Table of density and volume per atom for crystals of space group P3m1

Calculated density and volume per atom for 9 crystals of space group P3m1. Method: PBEsol. Code: VASP. Mean atomic mass here is a formula value, not an output of the runs.

| crystal | density (g/cm³) | volume per atom (Å³) | mean atomic mass (u) |
|---|---|---|---|
| ZnCd3Te4 | 5.808 | 32.631 | 114.1 |
| Ti3Nb2W3N8 | 10.311 | 9.995 | 62.1 |
| Sr4Li4AlSn3 | 3.844 | 27.405 | 63.4 |
| WSi2C3 | 6.875 | 11.113 | 46.0 |
| ScAl3Ga2N6 | 4.249 | 11.379 | 29.1 |
| Al6CoCu2Ag | 5.095 | 14.856 | 45.6 |
| YbGeP2 | 5.393 | 23.680 | 76.9 |
| Zn3Cd3TeS5 | 4.888 | 23.252 | 68.4 |
| ReWTeO9 | 6.535 | 13.586 | 53.5 |

Where the volume per atom is larger, the mean atomic mass is mostly higher as well. Compare Al6CoCu2Ag and Ti3Nb2W3N8. Al6CoCu2Ag has the larger volume per atom, 14.856 Å³ against 9.995 Å³. But its mean atomic mass is lower, 45.6 u against 62.1 u. ZnCd3Te4 has the largest volume per atom in the table, 32.631 Å³. Ti3Nb2W3N8 has the smallest, 9.995 Å³. Split the table. The 3 crystals that contain tungsten have a mean volume per atom of 11.565 Å³. The remaining ones have 22.200 Å³.